Computed lattice parameter c and volume per atom of crystals of space group I4/mmm that contain platinum

The table below lists the lattice parameter c and volume per atom of 6 crystals of space group I4/mmm that contain platinum, calculated with SCAN in VASP 6.6.1. The mean atomic mass column does not come from the calculations but from the chemical formula.

```
crystal,c (Å),volume per atom (Å³),mean atomic mass (u)
Pt2W,8.12,14.97,191.3
Pt2Mo,8.15,15.06,162.0
TaPt2,8.33,15.72,190.4
NbPt2,8.34,15.96,161.0
CuPt2,11.25,13.66,151.2
La2PtO4,12.72,14.87,76.7
```

The smallest lattice parameter c belongs to Pt2W, at 8.12 Å. The largest belongs to La2PtO4, at 12.72 Å. Looking down the columns, the crystals with the higher mean atomic mass usually have the smaller lattice parameter c. This does not hold for TaPt2 and Pt2Mo. Although TaPt2 has a higher mean atomic mass, 190.4 u against 162.0 u, its lattice parameter c of 8.33 Å is larger than the 8.15 Å of Pt2Mo.